For 9 crystals of space group P3m1 that contain tellurium, the bulk modulus and lattice parameter a given here were calculated with SevenNet-0+D3(BJ), using SevenNet 0.13.0.

| crystal | bulk modulus (GPa) | a (Å) |
|---|---|---|
| MgHgTe2 | 40 | 4.592 |
| ZnCdHgTe3 | 42 | 4.493 |
| CdHgTeS | 43 | 4.405 |
| ZnBeCdTe3 | 47 | 4.260 |
| Sb2TeSe | 42 | 4.186 |
| In2TeSe | 29 | 4.178 |
| Al4Te2SeS | 34 | 3.869 |
| Al4TeSe2S | 31 | 3.754 |
| Al4TeSeS2 | 26 | 3.694 |

The bulk modulus ranges from 26 GPa for Al4TeSeS2 to 47 GPa for ZnBeCdTe3. Taken as a whole, the data suggest that a higher bulk modulus is usually accompanied by a larger lattice parameter a. The tendency does not hold for ZnBeCdTe3 and MgHgTe2. With a bulk modulus of 47 GPa, ZnBeCdTe3 exceeds MgHgTe2 (40 GPa) in this respect, but its lattice parameter a of 4.260 Å is smaller than that of MgHgTe2, which is 4.592 Å. The 5 crystals that contain selenium have a mean bulk modulus of 32 GPa, against 43 GPa for the remaining entries.